Summary of electron affinity and band gap for films with (100) faces

The table below lists the electron affinity and band gap of 6 films with (100) faces. All values were calculated with PBE in GPAW. Structural relaxation was done in advance with PBEsol, and these calculations start from the relaxed structures.

```
crystal       crystal structure    film  electron affinity (eV)  band gap (eV)
In3SbP2(100)              I-4m2  10.8 Å                     3.9           0.65
Hg3SeS2(100)              I-4m2   4.2 Å                     4.0           1.30
TiO2(100)              P4_2/mnm   6.9 Å                     5.6           2.20
HfO2(100)              P4_2/nmc   5.3 Å                     2.0           2.54
HfTiO4(100)               I-4m2   5.8 Å                     4.0           2.60
AlGaO3(100)                C2/m   5.9 Å                     3.9           3.23
```

Of the crystals in the table, TiO2(100) has the largest electron affinity, at 5.6 eV, and HfO2(100) has the smallest, at 2.0 eV. Knowing the electron affinity of a crystal in this table says little about its band gap.